Films with (110) faces: ionisation energy, electron affinity and minimum direct gap

The ionisation energy, electron affinity and minimum direct gap tabulated here were calculated for 15 films with (110) faces. The calculations used LDA and were run in GPAW 26.7.0. Structural relaxation was carried out separately, with r2SCAN, before the present calculations were run.

| crystal | crystal structure | film | ionisation energy (eV) | electron affinity (eV) | minimum direct gap (eV) |
|---|---|---|---|---|---|
| C(110) | diamond | 3.8 Å, H-capped | 4.1 | 1.27 | 2.8 |
| SrCaTe2(110) | P4/mmm | 19.4 Å | 4.7 | 3.09 | 1.7 |
| SnC(110) | zinc blende | 5.4 Å, H-capped | 4.8 | 2.62 | 2.5 |
| InAs(110) | zinc blende | 17.2 Å | 4.9 | 4.60 | 0.3 |
| SiGe(110) | zinc blende | 4.0 Å, H-capped | 5.0 | 2.82 | 2.2 |
| InCuSe2(110) | I-42d | 8.1 Å | 5.3 | 4.67 | 0.6 |
| CuInS2(110) | I-42d | 7.8 Å | 5.4 | 4.69 | 0.7 |
| HgSe(110) | zinc blende | 8.7 Å | 5.5 | 5.01 | 0.5 |
| SnSeS(110) | Imma | 5.3 Å | 5.6 | 4.80 | 0.9 |
| RbBr(110) | rock salt | 12.4 Å | 5.6 | 2.13 | 3.5 |
| ZnSe(110) | zinc blende | 10.0 Å | 5.9 | 4.24 | 1.6 |
| ZnS(110) | zinc blende | 7.6 Å | 6.3 | 3.95 | 2.3 |
| ZnO(110) | zinc blende | 11.3 Å | 6.3 | 5.22 | 1.1 |
| HfSnS4(110) | Imma | 7.8 Å | 6.3 | 5.58 | 0.8 |
| SiO2(110) | rutile | 14.8 Å | 8.2 | 4.23 | 4.0 |

In terms of minimum direct gap, SiO2(110) (4.0 eV) and InAs(110) (0.3 eV) mark the two ends of the range. Taken as a whole, the table suggests that a smaller electron affinity usually accompanies a larger minimum direct gap.

An exception is ZnO(110) compared with InAs(110): although the minimum direct gap of ZnO(110) is larger (1.1 eV against 0.3 eV), its electron affinity is larger (5.22 eV against 4.60 eV). Averaged over the 3 crystals that contain indium, the minimum direct gap is 0.5 eV. For the remaining crystals the average is 2.0 eV.